We report the calculated density of states near the Fermi level, minimum optical phonon frequency and shear modulus of 11 crystals that contain copper. All values come from HSE06 runs in the unnamed code.

```
crystal      structure  DOS within 0.2 eV of the Fermi level (states/eV per atom)  min. optical phonon at Γ (cm⁻¹)  shear modulus (GPa)
Al2NiCu        Heusler                                                        0.2                              139                68.83
CuAg              Pmmn                                                        0.2                               67                27.28
Sr2NiCuSb2       P-6m2                                                        0.2                               61                28.62
SrCuAgGe2        I-4m2                                                        0.3                               62                39.47
Zr3Al3Cu2Pt      P-62m                                                        0.4                              122                80.35
BeCu3Te4         P-43m                                                        0.4                               63                11.84
Cu2Ir        CdI2 type                                                        0.5                               87                89.82
TiCu2           P6/mmm                                                        0.6                               72                60.60
La2CuAu         P4/mmm                                                        0.6                               62                23.86
La2CuPd         P4/mmm                                                        0.8                               47                17.31
La2CdCu         P4/mmm                                                        0.9                               72                19.85
```

A higher minimum optical phonon frequency mostly goes with a higher shear modulus. The trend does not hold for La2CdCu and SrCuAgGe2. Although the minimum optical phonon frequency of La2CdCu is higher (72 cm⁻¹ versus 62 cm⁻¹), its shear modulus, 19.85 GPa, is lower than that of SrCuAgGe2, 39.47 GPa.

BeCu3Te4 and Sr2NiCuSb2 break the trend as well: the minimum optical phonon frequency of BeCu3Te4 is higher (63 cm⁻¹ against 61 cm⁻¹), while its shear modulus is lower (11.84 GPa against 28.62 GPa). The 3 crystals that contain lanthanum have a mean shear modulus of 20.34 GPa, the others one of 50.85 GPa. At the extremes of shear modulus lie Cu2Ir, with 89.82 GPa, and BeCu3Te4, with 11.84 GPa.

Whether each of these crystals can actually be made is not addressed by such calculations. Some are known only as hypothetical structures.